### Calculated density and volume per atom for crystals of three elements

For 12 crystals of three elements, we calculated the density and volume per atom with HSE06, using the unnamed plane-wave code. The results are collected in the table that follows. The mean atomic mass was not computed in the calculations but derived from the formula.

| crystal | structure | density (g/cm³) | volume per atom (Å³) | mean atomic mass (u) |
|---|---|---|---|---|
| Zr4CN2 | I4/mmm | 6.86 | 14.01 | 57.85 |
| MgHfO3 | R-3 | 7.25 | 11.49 | 50.16 |
| ZnCdSe2 | Cm | 5.37 | 25.98 | 83.93 |
| Mo6As5P | P-62m | 8.78 | 15.47 | 81.77 |
| NiPdGe2 | Pmc2_1 | 8.84 | 14.58 | 77.59 |
| TaMoAs4 | P2/m | 9.29 | 17.18 | 96.10 |
| AlCuPd2 | Pmmm | 9.13 | 13.80 | 75.84 |
| LaSbO3 | R3m | 4.89 | 20.98 | 61.73 |
| GeSnC2 | P-4m2 | 6.48 | 13.80 | 53.84 |
| SrRu2O6 | P-31m | 5.26 | 13.54 | 42.86 |
| Ge3Sn2C | Imm2 | 5.88 | 22.01 | 77.89 |
| B4AsN3 | P-43m | 4.36 | 7.62 | 20.02 |

- Crystals with a higher mean atomic mass tend to have a larger volume per atom as well.
- One exception is Mo6As5P. Its mean atomic mass of 81.77 u is higher than the 61.73 u of LaSbO3, but its volume per atom, at 15.47 Å³, is smaller than that of LaSbO3, at 20.98 Å³.
- NiPdGe2 and Ge3Sn2C are a near match in mean atomic mass (77.59 u and 77.89 u) but not in volume per atom, which is 14.58 Å³ for NiPdGe2 and 22.01 Å³ for Ge3Sn2C.
- No crystal here exceeds ZnCdSe2 in volume per atom, which reaches 25.98 Å³, and none falls below B4AsN3, at 7.62 Å³.